### The minimum direct gap and electron affinity of films with (010) faces

The minimum direct gap and electron affinity of 11 films with (010) faces were calculated with PBE by means of CP2K. The values are reported in the table below. The crystal structures had been relaxed beforehand with PBEsol.

```
crystal         crystal structure                               film  minimum direct gap (eV)  electron affinity (eV)
HfTiO4(010)                P2_1/m                              3.8 Å                      4.2                    3.42
KY2AgO4(010)                 C2/m                              6.8 Å                      2.6                    1.40
LaYO3(010)                   C2/m                              5.7 Å                      2.5                    1.35
BaSr4O5(010)                 Immm                              7.8 Å                      2.3                    1.11
Li2HfO3(010)                 C2/c                              4.5 Å                      2.2                    2.63
Mg3Cd2O5(010)                Immm                              6.7 Å                      1.7                    3.40
AlAuAsBr(010)                  Cc                             22.8 Å                      1.7                    3.58
Ge4TeSeS2(010)                 Cm                              4.0 Å                      1.1                    4.03
YSc2In2N5(010)               Immm                              9.3 Å                      0.9                    3.03
Si3GeBr(010)                    –  13 Å, H-capped, Br at the surface                      0.7                    4.70
AlInCu2O4(010)               C2/m                              6.1 Å                      0.4                    4.24
```

The minimum direct gap ranges from 0.4 eV for AlInCu2O4(010) to 4.2 eV for HfTiO4(010). In general, a larger electron affinity is accompanied by a smaller minimum direct gap, although the relation is not strict. The tendency does not hold for HfTiO4(010) and BaSr4O5(010). Here HfTiO4(010) has the larger electron affinity (3.42 eV, against 1.11 eV for BaSr4O5(010)), but its minimum direct gap, 4.2 eV, is larger than the 2.3 eV found for BaSr4O5(010). The comparison of HfTiO4(010) with Mg3Cd2O5(010) is instructive. With an electron affinity of 3.42 eV and 3.40 eV, respectively, the two are almost alike in this respect, but their minimum direct gaps of 4.2 eV and 1.7 eV are clearly distinct. When the 7 crystals that contain oxygen are taken separately, their minimum direct gaps average 2.3 eV. The other crystals average 1.1 eV.